This entry collects shear modulus, volume per atom and longitudinal speed of sound for 13 crystals that contain oxygen. The values come from MACE-MPA-0 calculations carried out in MACE.

| crystal | structure | shear modulus (GPa) | volume per atom (Å³) | longitudinal speed of sound (km/s) |
|---|---|---|---|---|
| Zr3NbO8 | Pmmm | 89.4 | 11.193 | 7.7 |
| TiTa2NbO8 | Cmmm | 82.3 | 11.766 | 6.8 |
| CaCeZr2O7 | Imma | 75.5 | 13.878 | 6.9 |
| Sr3HfTa2O9 | Cmmm | 73.8 | 13.659 | 5.9 |
| NaSr2BrO6 | Fm-3m | 50.6 | 12.805 | 5.7 |
| MgCu3O4 | Pm-3m | 44.1 | 9.511 | 6.1 |
| YScNb2O8 | P2 | 33.1 | 12.650 | 5.8 |
| Ca8Bi4SO | Cmmm | 27.4 | 29.665 | 4.0 |
| Ba2SiGeO6 | P2_1 | 26.2 | 17.309 | 4.4 |
| Si2SnS3O3 | P1 | 18.7 | 19.201 | 4.3 |
| SrO | zinc blende | 15.1 | 22.713 | 4.6 |
| K8TiPbO8 | P1 | 14.1 | 20.750 | 4.1 |
| CsAsH2O4 | P2_1 | 6.3 | 17.053 | 2.7 |

Where the shear modulus is higher, the longitudinal speed of sound is usually higher too, although the relation is not strict. Ca8Bi4SO does not follow this pattern: its shear modulus is higher than that of SrO (27.4 GPa against 15.1 GPa), yet its longitudinal speed of sound is lower (4.0 km/s against 4.6 km/s). The highest shear modulus here belongs to Zr3NbO8 (89.4 GPa), and the lowest to CsAsH2O4 (6.3 GPa). Crystals that contain niobium, of which there are 3, have a mean shear modulus of 68.3 GPa. The rest average 35.2 GPa.